Cerium-doped crystals: change in volume per atom, gap between filled and empty levels and distance to the site's neighbours

So we have 7 cerium-doped crystals. For each, the table shows the change in volume per atom, gap between filled and empty levels and distance to the site's neighbours, calculated with PBEsol. The code was GPAW.

```
crystal   crystal structure                      defect  change in volume (%)  gap between filled and empty levels (eV)  mean distance to neighbours (Å)
La2O3                 P-3m1  Ce-doped, cell of 30 atoms                  −0.5                                     0.000                             2.47
Ge3As4                I-43d  Ce-doped, cell of 28 atoms                   2.2                                     0.000                             2.85
CaF2               fluorite  Ce-doped, cell of 24 atoms                   3.6                                     0.000                             2.44
SiGe5N8                  Pm  Ce-doped, cell of 28 atoms                   4.5                                     1.300                             2.14
Si3Ge3N8                 Pm  Ce-doped, cell of 28 atoms                   5.9                                     1.478                             2.14
Si3N4                P6_3/m  Ce-doped, cell of 28 atoms                   6.3                                     1.184                             2.12
Si2GeN4              P2_1/m  Ce-doped, cell of 28 atoms                   6.6                                     1.539                             2.11
```

Now compare the change in volume per atom with the gap between filled and empty levels. A larger change in volume per atom mostly comes with a larger gap between filled and empty levels. The trend isn't perfect. Compare Ce-doped Si3N4 with Ce-doped SiGe5N8. Change in volume per atom: 6.3 % and 4.5 %. Gap between filled and empty levels: 1.184 eV and 1.300 eV. So Ce-doped Si3N4 has the larger change in volume per atom, but its gap between filled and empty levels is smaller.